# Mean nearest-neighbour distance, density and formation energy of crystals that contain phosphorus

The mean nearest-neighbour distance, density and formation energy of 9 crystals that contain phosphorus were calculated with SevenNet-l3i5 in SevenNet, and the results are collected in the following table. Only the mean atomic mass does not stem from the calculations, since the formula already determines it.

| crystal | structure | mean nearest-neighbour distance (Å) | density (g/cm³) | formation energy (eV/atom) | mean atomic mass (u) |
|---|---|---|---|---|---|
| Y2TaPO8 | Cm | 1.89 | 6.0 | -2.83 | 43 |
| MnCoP | Pnma | 2.26 | 7.1 | -0.67 | 48 |
| Mn2P | P-62m | 2.33 | 6.7 | -0.57 | 47 |
| CdSiP2 | P-4m2 | 2.36 | 3.9 | -0.18 | 51 |
| AlGa2In2P5 | Cm | 2.42 | 4.0 | -0.38 | 55 |
| Al5InAs4P2 | Pmm2 | 2.45 | 3.6 | -0.49 | 51 |
| GaInSbP | Cm | 2.52 | 5.0 | -0.20 | 84 |
| Cu3Bi2PS6 | P-3m1 | 2.54 | 6.3 | -0.03 | 69 |
| YInP2 | P4/mmm | 2.80 | 5.0 | -0.77 | 66 |

- If we order the crystals by mean nearest-neighbour distance, the mean atomic mass mostly increases along the list, so a larger mean nearest-neighbour distance tends to come with a higher mean atomic mass.
- One exception is YInP2 compared with GaInSbP. Its mean nearest-neighbour distance of 2.80 Å exceeds the 2.52 Å of GaInSbP, while its mean atomic mass of 66 u is lower than the 84 u of GaInSbP.
- The mean nearest-neighbour distance is largest for YInP2, at 2.80 Å, and smallest for Y2TaPO8, at 1.89 Å.